The following table gives the calculated surface energy, density of states near the Fermi level and work function for each of 10 films with (100) faces that contain antimony. All values were obtained with PBEsol in the unnamed code.

```
crystal        crystal structure    film  surface energy (J/m²)  DOS within 0.2 eV of the Fermi level (states/eV per atom)  work function (eV)
Zr2Sb(100)                I4/mmm   6.1 Å                    1.7                                                      1.412               3.654
InNiPdSb(100)             Pmn2_1   5.5 Å                    1.2                                                      0.553               4.273
InSb(100)                  I-4m2  11.6 Å                    0.3                                                      0.367               4.470
AuSn2Sb2(100)               Aea2   9.9 Å                    0.3                                                      0.348               4.239
CaSb2(100)                  Cmcm   6.8 Å                    0.8                                                      0.518               3.740
Cu3SbTe4(100)              I-42m   6.0 Å                    0.4                                                      0.489               4.938
GaPd2Sb(100)              Pmn2_1   7.4 Å                    1.2                                                      0.444               4.633
ThSb2(100)                P4/nmm   4.4 Å                    1.0                                                      0.532               4.884
PaSb2(100)                P4/nmm   4.3 Å                    1.1                                                      1.008               4.710
SnSb(100)                  I-4m2   5.9 Å                    0.3                                                      0.483               3.903
```

In most cases, the crystals whose surface energy is higher are also those whose density of states near the Fermi level is higher. The tendency does not hold in every case. Compare GaPd2Sb(100) and CaSb2(100): the former has the higher surface energy (1.2 J/m² against 0.8 J/m²), but its density of states near the Fermi level is lower (0.444 states/eV per atom against 0.518 states/eV per atom).